## Computed minimum direct gap, electron affinity and ionisation energy of films that contain titanium

The following table holds the minimum direct gap, electron affinity and ionisation energy of 13 films that contain titanium. All values come from calculations with r2SCAN in VASP. We first relax all structures with PBEsol and then run the calculations on them.

| crystal | crystal structure | film | minimum direct gap (eV) | electron affinity (eV) | ionisation energy (eV) |
|---|---|---|---|---|---|
| TiO2(100) | Pbcn | 9.1 Å | 2.827 | 5.351 | 8.2 |
| TiTl2F6(11-20) | P-3m1 | 11.8 Å | 3.936 | 4.040 | 8.0 |
| ZrTiO4(100) | Pmn2_1 | 5.8 Å | 4.601 | 3.274 | 7.9 |
| TiSnO4(010) | Cmmm | 13.3 Å | 2.325 | 5.352 | 7.7 |
| MgHfTiO5(100) | C2/m | 10.0 Å | 2.967 | 4.659 | 7.6 |
| TiGe2O6(001) | C2 | 5.8 Å | 2.829 | 4.768 | 7.6 |
| Hf2Ti2SeO7(100) | – | 8 Å, Se at the surface | 2.996 | 4.345 | 7.3 |
| Ti2SeO3(001) | – | 9 Å, Se at the surface | 2.126 | 5.021 | 7.0 |
| TiMoN2O2(001) | C2/m | 18.9 Å | 1.873 | 5.019 | 6.6 |
| TiSnS4(110) | Imma | 7.5 Å | 0.844 | 5.470 | 6.3 |
| Ti3Sn3Se2S10(110) | – | 8 Å, Se at the surface | 0.800 | 5.484 | 6.3 |
| TiGeO4(001) | P-42_1m | 11.8 Å | 2.060 | 4.111 | 6.2 |
| KLaTiO4(100) | P4/nmm | 7.6 Å | 3.380 | 1.450 | 4.8 |

ZrTiO4(100) has the largest minimum direct gap in the table (4.601 eV), and Ti3Sn3Se2S10(110) has the smallest minimum direct gap (0.800 eV). The table shows a tendency for the minimum direct gap to decrease as the electron affinity increases. TiO2(100) departs from this tendency. Its electron affinity is larger than that of TiGeO4(001) (5.351 eV against 4.111 eV), but its minimum direct gap is larger (2.827 eV against 2.060 eV). TiTl2F6(11-20) and TiGeO4(001) have nearly the same electron affinity (4.040 eV and 4.111 eV), but clearly different values of the minimum direct gap (3.936 eV and 2.060 eV).